Values of volume per atom and minimum direct gap for crystals that contain tellurium

Values of volume per atom and minimum direct gap are given for 11 crystals that contain tellurium. They were obtained from vdW-DF3-opt2 calculations run in Quantum ESPRESSO 7.5. The mean atomic mass is not a calculated result. It follows from the chemical formula.

| crystal | structure | volume per atom (Å³) | minimum direct gap (eV) | mean atomic mass (u) |
|---|---|---|---|---|
| Li2Ga2TeO3 | C2 | 17.25 | 1.866 | 41.1 |
| Li2Ga2TeS3 | C2 | 22.04 | 2.364 | 47.1 |
| Li2Ga2TeSe3 | C2 | 24.65 | 1.897 | 64.7 |
| MgTe | wurtzite | 33.77 | 2.398 | 76.0 |
| Ge3Te2Se | P3m1 | 25.78 | 0.636 | 92.0 |
| AlGeTe3 | P-31m | 29.80 | 0.955 | 96.5 |
| ZnTe | zinc blende | 28.58 | 1.101 | 96.5 |
| ZnTe | wurtzite | 28.60 | 1.116 | 96.5 |
| CdAg2SiTe4 | I-42m | 31.23 | 0.159 | 108.3 |
| CdTe | wurtzite | 35.34 | 0.537 | 120.0 |
| Pb3Te2Se | P-3m1 | 32.58 | 0.614 | 159.3 |

Extremes of minimum direct gap: maximum 2.398 eV (MgTe), minimum 0.159 eV (CdAg2SiTe4). Crystals with a higher mean atomic mass tend to have a smaller minimum direct gap. A deviation: MgTe has mean atomic mass 76.0 u and minimum direct gap 2.398 eV, while Li2Ga2TeO3 has mean atomic mass 41.1 u and minimum direct gap 1.866 eV. Although the mean atomic mass of MgTe is higher, its minimum direct gap is larger.